We consider 7 crystals of space group I-4m2 that contain tellurium. For each of them, density, lattice parameter c, formation energy and lattice thermal conductivity at 300 K were calculated with PET-OMat-S, using UPET.

| crystal | density (g/cm³) | c (Å) | formation energy (eV/atom) | lattice thermal conductivity at 300 K (W/(m K)) |
|---|---|---|---|---|
| Zn3TeS2 | 4.6 | 17.0088 | −0.6536 | 9.0 |
| Cd3TeS2 | 5.0 | 18.4407 | −0.5577 | 4.4 |
| BeCd2Te2Se | 5.4 | 18.9734 | −0.4473 | 6.0 |
| MgZn2Te3 | 4.8 | 18.9770 | −0.6003 | 11.2 |
| Zn2CdTe3 | 5.5 | 19.0996 | −0.4628 | 6.0 |
| ZnCd2Te2Se | 5.4 | 19.1077 | −0.5114 | 5.4 |
| Zn2HgTe3 | 6.2 | 19.1158 | −0.3587 | 1.9 |

- Next we compare the density with the lattice thermal conductivity at 300 K. Crystals with a higher density mostly have a lower lattice thermal conductivity at 300 K.
- Zn2CdTe3 and Cd3TeS2 run against this tendency. Although Zn2CdTe3 has the higher density (5.5 g/cm³, compared with 5.0 g/cm³ for Cd3TeS2), its lattice thermal conductivity at 300 K of 6.0 W/(m K) is higher than the 4.4 W/(m K) of Cd3TeS2.
- The highest lattice thermal conductivity at 300 K in the table belongs to MgZn2Te3, at 11.2 W/(m K). The lowest belongs to Zn2HgTe3, at 1.9 W/(m K).